Minimum direct gap, effective hole mass and effective electron mass of selected crystals that contain arsenic

For 12 crystals that contain arsenic we give the minimum direct gap, effective hole mass and effective electron mass. All values were computed with HLE17 using VASP 6.6.1. The crystal structures had previously been relaxed with r2SCAN.

| crystal | minimum direct gap (eV) | hole mass (mₑ) | electron mass (mₑ) |
|---|---|---|---|
| Al2GaBiAs2 (I-4m2) | 0.376 | 0.08 | 0.03 |
| ZnBeSn2As4 (I-42m) | 0.428 | 0.10 | 0.05 |
| Ga2BSbAs2 (P3m1) | 0.837 | 0.13 | 0.06 |
| AlIn2As2P (Cm) | 0.912 | 0.17 | 0.07 |
| Al2GaSbAs2 (I-4m2) | 1.145 | 0.19 | 0.09 |
| AlInAsP (P3m1) | 1.112 | 0.23 | 0.11 |
| Al3In2As3P2 (R3m) | 1.176 | 0.29 | 0.11 |
| Al3Ga2As4P (Imm2) | 1.748 | 0.24 | 0.12 |
| Al2GaAs2P (I-4m2) | 1.964 | 0.29 | 0.15 |
| Al3Ga2As3P2 (R3m) | 1.683 | 0.27 | 0.16 |
| Al3B2As3P2 (R3m) | 0.900 | 0.31 | 0.29 |
| Al4AsP3 (Amm2) | 2.600 | 0.42 | 0.37 |

Where the effective electron mass is larger, the minimum direct gap is mostly larger too. Al3B2As3P2 and Al3In2As3P2 go against this: Al3B2As3P2 has the larger effective electron mass (0.29 mₑ against 0.11 mₑ), yet its minimum direct gap is smaller (0.900 eV against 1.176 eV). Crystals that contain phosphorus (8 of them) have an average minimum direct gap of 1.512 eV, and the others one of 0.697 eV. Of all the entries, Al4AsP3 has the largest minimum direct gap, at 2.600 eV. The smallest is that of Al2GaBiAs2, at 0.376 eV. Bear in mind that some of these crystals exist only on paper, and calculations like these cannot tell whether all of them can be made.